Calculated values of elastic constant C12, density, elastic constant C13 and elastic constant C11 are tabulated for 12 crystals that contain silicon. The method is PBE and the unnamed program.

```
crystal     structure  C12 (GPa)  density (g/cm³)  C13 (GPa)  C11 (GPa)
Co3IrSi4           R3      159.3            8.592        156      346.8
SiPb3Se          P3m1       17.7            7.676         12       37.8
LaZn3Si2       P6/mmm       47.7            5.861         57      114.8
Si3PbC4          P3m1       84.3            5.717         51      358.5
Y5Si3Ge      P6_3/mcm       65.3            4.736         38      135.9
ZnSiN2           P3m1      113.0            4.692         77      301.1
Si3Ge3Sn2        P3m1       38.5            4.433         24      107.2
TiSi2C3         I-4m2       45.5            3.397        129      393.7
Si9Ge5            R3m       41.1            3.394         32      162.7
SiC7             P3m1       91.0            3.387         69      789.8
Mg4SiSn3P8       P3m1       46.7            3.069         29       86.7
Si14GeC         P-42m       60.1            2.599         61      163.4
```

At 8.592 g/cm³, the density of Co3IrSi4 is the highest in the table. That of Si14GeC, 2.599 g/cm³, is the lowest. No consistent trend connects the elastic constant C12 with the density in the table.

With PBE, volumes generally come out a little too large, so the densities are slightly too low.